## Effective electron mass, effective hole mass, mean nearest-neighbour distance and density for a set of crystals that contain tellurium

Listed below are the effective electron mass, effective hole mass, mean nearest-neighbour distance and density of 6 crystals that contain tellurium. All values were obtained from calculations with revPBE in GPAW 26.7.0.

```
crystal    structure  electron mass (mₑ)  hole mass (mₑ)  mean nearest-neighbour distance (Å)  density (g/cm³)
Y2MgTe4        P-6m2                 1.1            0.77                                 2.90             4.05
LiInTe2        P-4m2                 0.1            0.36                                 2.82             4.47
Zn2TeSe         P3m1                 0.1            0.21                                 2.56             5.15
CdTe        wurtzite                 0.1            0.18                                 2.89             5.37
MgPbTeSe         R3m                 0.2            0.29                                 2.97             6.32
Pb4TeSe2S     I4/mmm                 0.1            0.13                                 3.08             7.57
```

The effective hole mass ranges from 0.13 mₑ for Pb4TeSe2S to 0.77 mₑ for Y2MgTe4. A higher density tends to go with a smaller effective hole mass in this table. This does not hold for MgPbTeSe and Zn2TeSe. The density of MgPbTeSe is higher (6.32 g/cm³ against 5.15 g/cm³), but its effective hole mass is larger (0.29 mₑ against 0.21 mₑ). Taken together, the 3 crystals that contain selenium give a mean effective hole mass of 0.21 mₑ, the remaining ones a mean of 0.44 mₑ.